**Volume per atom and lattice parameter c of crystals of the NiAs type**

Using VASP with r2SCAN, we computed the volume per atom and lattice parameter c of 10 crystals of the NiAs type. The results are listed in the table.

```
crystal  volume per atom (Å³)   c (Å)
LiB                     10.78  3.1022
NiSe                    15.19  5.2566
InAu                    22.41  5.6251
CrP                     12.18  5.9458
HfGe                    20.66  6.5961
InS                     22.50  7.0423
InSe                    25.42  7.2582
SnSe                    27.73  7.4927
InTe                    30.63  7.6452
NbSi                    16.05  7.9824
```

NbSi came out with the largest lattice parameter c, 7.9824 Å, and LiB with the smallest lattice parameter c, 3.1022 Å. I found that a larger volume per atom usually went together with a larger lattice parameter c. The trend was broken by InS and NbSi: although the volume per atom of InS (22.50 Å³) was larger than that of NbSi (16.05 Å³), its lattice parameter c (7.0423 Å) was smaller than that of NbSi (7.9824 Å). The series InS 7.0423 Å, InSe 7.2582 Å, InTe 7.6452 Å replaced one element by the member below it in the same group, and each replacement raised the lattice parameter c.